We calculated the maximum gap near the Fermi level and maximum atomic spin moment of 7 point defects in crystals that contain hafnium with PBE. The runs were done in CP2K. The table shows the results. The crystal structures were relaxed beforehand with a different method, PBEsol.

| crystal | crystal structure | defect | max. gap near the Fermi level (eV) | max. spin moment of an atom (μB) |
|---|---|---|---|---|
| Ba2HfTiO6 | P4mm | As-doped, cell of 30 atoms | 1.19 | 0.822 |
| HfSiO4 | P2_1 | Fe-doped, cell of 24 atoms | 1.38 | 3.095 |
| Zr2HfTiO8 | P-42m | V-doped, cell of 24 atoms | 1.45 | 1.075 |
| HfTiPb2O6 | R3m | 25% Ag | 1.88 | 0.342 |
| Zr3HfO8 | P-42m | Zr vacancy (4-fold site), cell of 23 atoms | 2.86 | 0.756 |
| ZrHfO4 | P-4m2 | Zr vacancy, cell of 23 atoms | 2.88 | 0.749 |
| ZrHf2TiO8 | P-42m | Zr vacancy, cell of 47 atoms | 3.05 | 0.290 |

The maximum gap near the Fermi level ranges from 1.19 eV for As-doped Ba2HfTiO6 to 3.05 eV for the Zr vacancy in ZrHf2TiO8. The maximum atomic spin moment and the maximum gap near the Fermi level tend to move in opposite directions. A larger maximum atomic spin moment mostly goes with a smaller maximum gap near the Fermi level. Fe-doped HfSiO4 is an exception. Its maximum atomic spin moment is larger than that of As-doped Ba2HfTiO6 (3.095 μB against 0.822 μB). But its maximum gap near the Fermi level is larger: 1.38 eV against 1.19 eV. Split the table into the 4 crystals that contain zirconium and the rest. The mean maximum gap near the Fermi level is 2.56 eV for the first group and 1.48 eV for the second.